### The band gap, ionisation energy and electron affinity of sheets that contain selenium

Calculations with PBE+D3 in SIESTA 5.4.2 yield the band gap, ionisation energy and electron affinity of the 7 sheets that contain selenium in the table. Structural relaxation had been carried out separately, with PBE+D3(BJ).

| crystal | form | band gap (eV) | ionisation energy (eV) | electron affinity (eV) |
|---|---|---|---|---|
| InSe | 3 layers | 0.918 | 5.5 | 4.6 |
| Bi2Se3 | 3 layers | 0.441 | 5.6 | 5.1 |
| GeSnSe4 | 2 layers | 0.204 | 5.7 | 5.5 |
| Ga5In3Se8 | single layer | 1.869 | 5.8 | 3.9 |
| GaSe | single layer | 2.190 | 5.8 | 3.6 |
| Ga3In3Se4S2 | single layer | 1.865 | 5.9 | 4.0 |
| MgSbSe3 | 2 layers | 0.989 | 6.0 | 5.0 |

Crystals with a larger electron affinity tend to have a smaller band gap. The tendency does not hold for MgSbSe3 and InSe: the electron affinity of MgSbSe3 is larger (5.0 eV against 4.6 eV), but its band gap, 0.989 eV, is larger than that of InSe, 0.918 eV.

The band gap ranges from 0.204 eV for GeSnSe4 to 2.190 eV for GaSe. For the 3 crystals that contain gallium, the band gap averages 1.975 eV. The remaining crystals average 0.638 eV.